Calculated density, density of states near the Fermi level and lattice parameter a for crystals of space group P-3m1 that contain phosphorus

Values of density, density of states near the Fermi level and lattice parameter a were calculated for 7 crystals of space group P-3m1 that contain phosphorus using r2SCAN+rVV10 in the unnamed plane-wave code and are tabulated here. The mean atomic mass is not a calculated result but follows directly from the formula.

```
crystal    density (g/cm³)  mean atomic mass (u)  DOS within 0.2 eV of the Fermi level (states/eV per atom)  a (Å)
Al2PN                3.539                  24.7                                                       0.28  2.977
Ga2PN                5.934                  46.1                                                       0.31  3.099
InBP2                4.605                  46.9                                                       0.32  3.162
AlBP2                2.998                  24.9                                                       0.26  3.193
ScBP2                3.252                  29.4                                                       0.24  3.288
In2PN                6.882                  68.7                                                       0.34  3.416
SrCaCu2P2            4.557                  52.8                                                       0.10  4.047
```

The largest and smallest values of lattice parameter a are found for SrCaCu2P2 (4.047 Å) and Al2PN (2.977 Å) respectively. In general, a larger lattice parameter a goes with a higher mean atomic mass in this table. The tendency does not hold for AlBP2 and Ga2PN. Although AlBP2 has a larger lattice parameter a (3.193 Å against 3.099 Å), its mean atomic mass is lower (24.9 u against 46.1 u). For Al2PN 2.977 Å, Ga2PN 3.099 Å, In2PN 3.416 Å, where only one element changes down a group, each step gives a larger value of lattice parameter a.